Listed below are the volume per atom and density of 8 crystals that contain iridium, as calculated with PBE+D3(BJ) in the unnamed plane-wave code.

```
crystal             volume per atom (Å³)  density (g/cm³)
IrS2 (P6_3/mmc)                   17.472              8.1
Ir2Br3Cl3 (Pm)                    26.354              5.8
IrRu3 (Cu3Au type)                13.646             15.1
IrS2 (CdI2 type)                  16.760              8.5
IrS2 (Pa-3)                       15.338              9.3
IrS2 (Pnma)                       16.550              8.6
IrBr3 (C2/m)                      26.275              6.8
NbIr2BiS8 (Pmn2_1)                19.911              6.6
```

Looking at the volume per atom column, the values range from 13.646 Å³ for IrRu3 up to 26.354 Å³ for Ir2Br3Cl3. The volume per atom and the density tend to move in opposite directions: where the volume per atom is larger, the density is usually lower. IrBr3 and NbIr2BiS8 go against this tendency. With a volume per atom of 26.275 Å³, IrBr3 is above NbIr2BiS8 (19.911 Å³), while the density of IrBr3, 6.8 g/cm³, is higher than that of NbIr2BiS8, 6.6 g/cm³. The density of IrBr3 is higher than that of NbIr2BiS8, despite its larger volume per atom. Its atoms are heavier on average (108.0 u against 78.6 u), and since density is mean atomic mass divided by volume per atom, this is what decides it. Among the entries, 5 crystals contain sulfur. Their volume per atom averages 17.206 Å³, and that of the other crystals 22.092 Å³.